**Table of minimum direct gaps for crystals of three elements**

Below are the minimum direct gaps of 11 crystals of three elements. They were calculated, not measured. The method was PBE, and the program was GPAW. The calculations used structures relaxed earlier with PBEsol. Unlike the other columns, the mean atomic mass is fixed by the formula.

```
crystal   structure  mean atomic mass (u)  minimum direct gap (eV)
RbClO4         Cmcm                  30.8                    5.722
NbBO4      I4_1/amd                  28.0                    2.804
PbBrF        P4/nmm                 102.0                    2.585
LaYS3          P3m1                  64.8                    2.135
YAlN2          C2/m                  36.0                    2.068
Ge2SnC3        Imm2                  50.0                    1.625
Zn4CdS5        P3m1                  53.4                    1.524
Al5GaAs6       P3m1                  54.5                    1.242
LiFeN        P6_3mc                  25.6                    0.628
Zn3HgSe4         Pm                  89.1                    0.575
CdSnO3         C2/m                  55.8                    0.552
```

Sorted by minimum direct gap, the table starts with CdSnO3 at 0.552 eV. It ends with RbClO4 at 5.722 eV. Sorting the crystals by minimum direct gap does not put them in any clear order of mean atomic mass. The 3 crystals that contain oxygen have a mean minimum direct gap of 3.026 eV. The others have a mean of 1.548 eV.